**Overview of the calculated density of states near the Fermi level and mean nearest-neighbour distance of crystals of space group Cmmm**

For 20 crystals of space group Cmmm, the density of states near the Fermi level and mean nearest-neighbour distance were calculated with PBEsol using the unnamed code, and the results are given in the table.

\begin{tabular}{lrr}
\hline
crystal & DOS within 0.2 eV of the Fermi level (states/eV per atom) & mean nearest-neighbour distance (Å) \\
\hline
TaIrO4 & 0.3 & 2.00 \\
Al3Pt5 & 0.3 & 2.60 \\
Ba2Cu3O5 & 0.3 & 2.07 \\
ZrHf2TaN4 & 0.3 & 2.22 \\
Al3Cu & 0.3 & 2.72 \\
ZrNb3C4 & 0.4 & 2.23 \\
Hf3NbN4 & 0.4 & 2.23 \\
Ti4CN3 & 0.4 & 2.11 \\
ZrHf2NbN4 & 0.4 & 2.24 \\
ZrHf2VN4 & 0.4 & 2.19 \\
Ti3MoN4 & 0.4 & 2.09 \\
Mo4C3 & 0.4 & 2.13 \\
TiVO4 & 0.5 & 1.92 \\
Ti2NbMoN4 & 0.5 & 2.13 \\
Hf2NbN & 0.5 & 2.18 \\
TaRuO4 & 0.6 & 1.99 \\
NbRuO4 & 0.7 & 2.00 \\
BiSbSe4 & 0.7 & 2.74 \\
Fe5Ni & 1.0 & 2.41 \\
TaNb & 1.4 & 2.84 \\
\hline
\end{tabular}

The largest mean nearest-neighbour distance in the table is found for TaNb (2.84 Å), and the smallest mean nearest-neighbour distance for TiVO4 (1.92 Å). For the crystals considered here, mean nearest-neighbour distance and density of states near the Fermi level vary largely independently of each other. The synthesizability of these crystals is not addressed by calculations of this kind, and some are known only on paper.